We calculated the volume per atom and minimum optical phonon frequency of 10 crystals of space group Imm2 with GFN1-xTB in tblite 0.8.0, and the table summarizes the results. Unlike the other columns, the mean atomic mass follows from the chemical formula and needs no calculation.

```
crystal,volume per atom (Å³),mean atomic mass (u),min. optical phonon at Γ (cm⁻¹)
In5SbAs2P2,28.451,90.77,-25.9
Si3GeSn2,25.510,65.72,10.1
In7AsP6,26.805,76.04,33.1
In5AsP4,26.865,77.29,35.7
Si4Ge5Sn,23.901,59.42,45.2
Al5AsP3N,19.467,31.68,62.3
Ga5AsP4,22.762,54.74,63.7
Al2GaAs2P,22.067,50.75,68.2
Al5AsP4,21.455,33.37,74.9
B3AsP2,12.334,28.22,201.3
```

The mean atomic mass and the minimum optical phonon frequency tend to move in opposite directions here: a higher mean atomic mass usually comes with a lower minimum optical phonon frequency. The trend does not hold for In5AsP4 and Si3GeSn2. The mean atomic mass is 77.29 u for In5AsP4 and 65.72 u for Si3GeSn2, while the minimum optical phonon frequency is 35.7 cm⁻¹ and 10.1 cm⁻¹ respectively, so the minimum optical phonon frequency of In5AsP4 is higher. Down the group, the minimum optical phonon frequency falls steadily: Al5AsP4 74.9 cm⁻¹, Ga5AsP4 63.7 cm⁻¹, In5AsP4 35.7 cm⁻¹.

The phonon table uses negative numbers to denote imaginary frequencies. Where one occurs, the conclusion is that the structure is not stable in the form given.